For 7 crystals that contain lead, the minimum direct gap, Young's modulus and mean nearest-neighbour distance were calculated with rVV10 using VASP, and the results are given below.

```
crystal           structure  minimum direct gap (eV)  Young's modulus (GPa)  mean nearest-neighbour distance (Å)
HfPbO3     cubic perovskite                    2.372                    225                                 2.25
SnPbO3     cubic perovskite                    1.892                    208                                 2.24
PbZrO3     cubic perovskite                    2.329                    203                                 2.27
TiSnPb2O6              P4mm                    2.297                     91                                 2.08
PbS               rock salt                    0.450                     77                                 3.01
PbTe              rock salt                    0.777                     60                                 3.30
Pb3I5Br                P3m1                    1.952                     18                                 3.24
```

The mean nearest-neighbour distance generally runs against the Young's modulus: a higher Young's modulus mostly comes with a smaller mean nearest-neighbour distance. The tendency does not hold for HfPbO3 and TiSnPb2O6. With 225 GPa against 91 GPa, HfPbO3 leads in Young's modulus, while its mean nearest-neighbour distance of 2.25 Å is larger than the 2.08 Å of TiSnPb2O6. The highest Young's modulus in the table belongs to HfPbO3 (225 GPa), the lowest to Pb3I5Br (18 GPa).